This table collects calculated work function and density of states near the Fermi level for 18 films with (001) faces. The method throughout is PBE, and the program is CP2K. The crystal structures were relaxed beforehand with PBEsol, a different method from the one used for the values here.

| crystal | crystal structure | film | work function (eV) | DOS within 0.2 eV of the Fermi level (states/eV per atom) |
|---|---|---|---|---|
| Zr2Ti3N5(001) | C2/m | 14.6 Å | 2.1 | 0.44 |
| Ta2NbC3(001) | I4/mmm | 6.7 Å | 3.7 | 0.37 |
| HfTa2C3(001) | I4/mmm | 20.2 Å | 3.7 | 0.31 |
| MoGe2(001) | Pnma | 17.1 Å | 4.0 | 0.30 |
| HfC(001) | rock salt | 13.8 Å | 4.0 | 0.14 |
| Al12W(001) | Im-3 | 7.5 Å | 4.0 | 0.39 |
| ReTe2(001) | Pa-3 | 13.1 Å | 4.0 | 0.57 |
| PdGe(001) | Pnma | 12.4 Å | 4.2 | 0.43 |
| Ga4Ni3(001) | C2/m | 13.7 Å | 4.2 | 0.50 |
| Ni3Sn4(001) | C2/m | 15.0 Å | 4.4 | 0.56 |
| TaSiGe(001) | C2 | 13.3 Å | 4.4 | 0.53 |
| NbGaSi2(001) | P2_1 | 10.0 Å | 4.5 | 0.40 |
| Nb2W(001) | Fmmm | 20.6 Å | 4.5 | 0.86 |
| AlPt(001) | P2_13 | 4.9 Å | 4.8 | 0.53 |
| W3Si4Ge2(001) | C2/m | 4.5 Å | 4.8 | 0.48 |
| IrSi(001) | Pnma | 12.5 Å | 4.8 | 0.48 |
| Ni3Ru(001) | Pmmn | 8.6 Å | 4.9 | 2.05 |
| Ni2CuRu2(001) | C2/m | 10.8 Å | 5.1 | 1.48 |

As a rule, crystals with a larger work function also have a higher density of states near the Fermi level, though the tendency is not strict. One exception is NbGaSi2(001). Its work function is larger than that of ReTe2(001) (4.5 eV against 4.0 eV), yet its density of states near the Fermi level is lower (0.40 states/eV per atom against 0.57 states/eV per atom). The highest density of states near the Fermi level in the table belongs to Ni3Ru(001) (2.05 states/eV per atom). The lowest density of states near the Fermi level belongs to HfC(001) (0.14 states/eV per atom).